Here are the distance to the site's neighbours and change in volume per atom I calculated for 16 aluminium-doped crystals, using GFN1-xTB as implemented in tblite.

```
crystal   crystal structure                                                                defect  mean distance to neighbours (Å)  change in volume (%)
Si4Ge3C               P-43m                                            Al-doped, cell of 32 atoms                            2.264                   0.7
TiN               rock salt                                            Al-doped, cell of 32 atoms                            2.038                  -3.0
SiGe4C5                  Cm                                            Al-doped, cell of 30 atoms                            2.053                   0.6
SiGe3                    Cm                                            Al-doped, cell of 32 atoms                            2.491                   0.6
SiGe2Sn                P3m1                                            Al-doped, cell of 32 atoms                            2.472                  -1.2
SiGe5                 I-4m2                                            Al-doped, cell of 30 atoms                            2.513                   0.8
Si3Sn                    R3                                            Al-doped, cell of 24 atoms                            2.567                  -0.9
Ge3Sn                Pmn2_1                                            Al-doped, cell of 32 atoms                            2.493                  -1.0
Si9Ge7                 P3m1                                            Al-doped, cell of 48 atoms                            2.481                   0.6
Ru                      hcp                                            Al-doped, cell of 36 atoms                            2.788                   0.4
Si3Ge4Sn               Amm2     Al-doped, −2% biaxial strain in the (001) plane, cell of 32 atoms                            2.477                   0.0
Ge                  diamond                                            Al-doped, cell of 32 atoms                            2.512                   0.3
SiGe                    R3m  Al-doped, +0.5% biaxial strain in the (0001) plane, cell of 32 atoms                            2.447                   0.5
Si5Ge7                 P3m1                                            Al-doped, cell of 36 atoms                            2.504                   0.5
Nb                      bcc                                            Al-doped, cell of 32 atoms                            2.923                  -1.7
Rh                      fcc                                            Al-doped, cell of 27 atoms                            2.675                  -0.8
```

The change in volume per atom and the distance to the site's neighbours do not seem to be connected in any obvious way here. If you separate out the 11 crystals that contain germanium, their mean change in volume per atom is 0.2 %, against -1.2 % for the remaining ones. No crystal in the table has a change in volume per atom above that of Al-doped SiGe5, which is 0.8 %, or below that of Al-doped TiN, which is -3.0 %.